Computed maximum shift of a host atom and maximum gap near the Fermi level of lithium interstitials

We calculated the maximum shift of a host atom and maximum gap near the Fermi level of 13 lithium interstitials with PBE in the unnamed plane-wave code. The table reports the results.

```
crystal,crystal structure,defect,max. shift of a host atom (Å),max. gap near the Fermi level (eV)
ZnSb2O4,P4_2/mbc,"Li interstitial, cell of 29 atoms",0.79,2.02
SiGeSn2O8,Cmm2,"Li interstitial, cell of 25 atoms",0.14,1.44
GeC7,P-43m,"Li interstitial, cell of 65 atoms",0.12,2.33
Si2GeO6,C2,"Li interstitial, cell of 37 atoms",0.56,3.18
Al3InO6,R3,"Li interstitial, cell of 41 atoms",0.25,3.29
AlIn3P4,P-43m,"Li interstitial, cell of 33 atoms",0.08,1.08
GeSnO4,P2_1/c,"Li interstitial, cell of 37 atoms",0.15,0.90
ScGaCu2O4,P-3m1,"Li interstitial, cell of 33 atoms",0.34,0.89
Al3GaO6,Cm,"Li interstitial, cell of 31 atoms",0.21,3.60
Ba2LaTaO6,R-3,"Li interstitial, cell of 31 atoms",0.55,3.77
Si3N4,P6_3/m,"Li interstitial, cell of 43 atoms",0.06,4.20
LiC,Immm,"Li interstitial, −1% biaxial strain in the (001) plane, cell of 65 atoms",0.20,3.14
Na2LiRh3O6,C2/m,"Li interstitial, cell of 37 atoms",1.06,1.18
```

In these data, the maximum shift of a host atom and the maximum gap near the Fermi level appear unrelated. The maximum gap near the Fermi level is largest for the Li interstitial in Si3N4 (4.20 eV). It is smallest for the Li interstitial in ScGaCu2O4 (0.89 eV).